Calculated band gap and formation energy of crystals that contain oxygen

I used VASP with BEEF-vdW to calculate the band gap and formation energy for 15 crystals that contain oxygen. The table gives the values I obtained.

| crystal | structure | band gap (eV) | formation energy (eV/atom) |
|---|---|---|---|
| K2TaNbO6 | Cm | 2.54 | −2.65 |
| WO2 | fluorite | 0.00 | −1.34 |
| V2GaInO8 | P2 | 1.51 | −2.03 |
| Bi2SeO2 | I4/mmm | 0.42 | −1.02 |
| BaSrZr2O6 | R3m | 3.34 | −3.37 |
| SrNi2O3 | Cmmm | 0.00 | −1.47 |
| AlO | I4/mmm | 2.96 | −2.38 |
| RuGeO4 | Cmmm | 0.00 | −1.23 |
| YGaO3 | cubic perovskite | 2.81 | −2.48 |
| P2SeO2 | I4/mmm | 0.00 | −0.14 |
| ZrHf3O8 | P1 | 3.95 | −3.57 |
| Y3ScO | Pm-3m | 0.00 | −1.14 |
| Ba2NbO4 | I4/mmm | 0.00 | −2.86 |
| ScTaPb2O6 | Fm-3m | 2.69 | −2.43 |
| InO | I4/mmm | 0.33 | −1.36 |

When I compared the band gap with the formation energy, a larger band gap was most of the time linked to a lower formation energy. An example that breaks the pattern is V2GaInO8 compared with Ba2NbO4. Its band gap (1.51 eV) is larger than that of Ba2NbO4 (0.00 eV), and still its formation energy (−2.03 eV/atom) is higher than the −2.86 eV/atom of Ba2NbO4.

I should point out that these calculations cannot tell whether every one of these crystals can be made. Some of them exist only on paper.